We ran LDA (VWN) calculations in FLEUR for 8 crystals of three elements. The table shows the resulting band gap and effective hole mass. Structure relaxation was done separately, with PBE+D3(BJ). The mean atomic mass follows directly from each formula.

```json
[
  {"crystal": "ZrHfS4", "structure": "P-3m1", "band gap (eV)": 0.6, "mean atomic mass (u)": 66.3, "hole mass (mₑ)": 0.60},
  {"crystal": "Be2AsI", "structure": "P3m1", "band gap (eV)": 1.2, "mean atomic mass (u)": 55.0, "hole mass (mₑ)": 0.41},
  {"crystal": "HgSnS3", "structure": "R-3", "band gap (eV)": 0.3, "mean atomic mass (u)": 83.1, "hole mass (mₑ)": 0.40},
  {"crystal": "ZnHgI4", "structure": "P-4m2", "band gap (eV)": 1.3, "mean atomic mass (u)": 128.9, "hole mass (mₑ)": 0.51},
  {"crystal": "ZrSeS", "structure": "P3m1", "band gap (eV)": 0.3, "mean atomic mass (u)": 67.4, "hole mass (mₑ)": 0.34},
  {"crystal": "Mo2TeSe3", "structure": "P3m1", "band gap (eV)": 0.5, "mean atomic mass (u)": 92.7, "hole mass (mₑ)": 1.18},
  {"crystal": "CaClF", "structure": "P3m1", "band gap (eV)": 4.5, "mean atomic mass (u)": 31.5, "hole mass (mₑ)": 2.18},
  {"crystal": "AsPI6", "structure": "R3", "band gap (eV)": 1.8, "mean atomic mass (u)": 108.4, "hole mass (mₑ)": 0.97}
]
```

A larger band gap mostly goes with a larger effective hole mass here. An example against the trend: ZnHgI4 has a band gap of 1.3 eV, Mo2TeSe3 one of 0.5 eV. The effective hole mass of ZnHgI4 is 0.51 mₑ, which is smaller than 1.18 mₑ for Mo2TeSe3. The mean effective hole mass is 0.45 mₑ for the 3 crystals that contain sulfur. It is 1.05 mₑ for all other entries. CaClF has the largest effective hole mass here (2.18 mₑ). ZrSeS has the smallest (0.34 mₑ).